The minimum direct gaps of crystals with the rock-salt structure as calculated

The minimum direct gaps shown in the table for 14 crystals with the rock-salt structure are not measured but computed, using G0W0@PBE as implemented in ABINIT. Before these calculations, the crystal structures had been relaxed with a different method, namely PBE. The mean atomic mass given in the table is not a result of the calculations but follows directly from the chemical formula.

| crystal | mean atomic mass (u) | minimum direct gap (eV) |
|---|---|---|
| LiF | 12.97 | 13.30 |
| LiCl | 21.20 | 9.01 |
| RbF | 52.23 | 8.84 |
| KCl | 37.27 | 8.05 |
| LiBr | 43.42 | 7.04 |
| CaO | 28.04 | 6.15 |
| LiI | 66.92 | 5.96 |
| CaSe | 59.52 | 4.40 |
| CaTe | 83.84 | 4.13 |
| SrSe | 83.30 | 4.13 |
| AgBr | 93.89 | 3.65 |
| BaSe | 108.15 | 3.40 |
| BaO | 76.66 | 3.24 |
| CuCl | 49.50 | 2.60 |

If we order the crystals by mean atomic mass, we see that those with a higher mean atomic mass mostly have a smaller minimum direct gap, though not in every case. A counterexample is provided by CaTe, whose mean atomic mass of 83.84 u is higher than the 49.50 u of CuCl, while its minimum direct gap (4.13 eV) is nevertheless larger than the 2.60 eV of CuCl. Another case runs against the tendency too. The mean atomic mass of RbF is higher than that of CaO, 52.23 u as against 28.04 u, but RbF shows a larger minimum direct gap, 8.84 eV as opposed to 6.15 eV.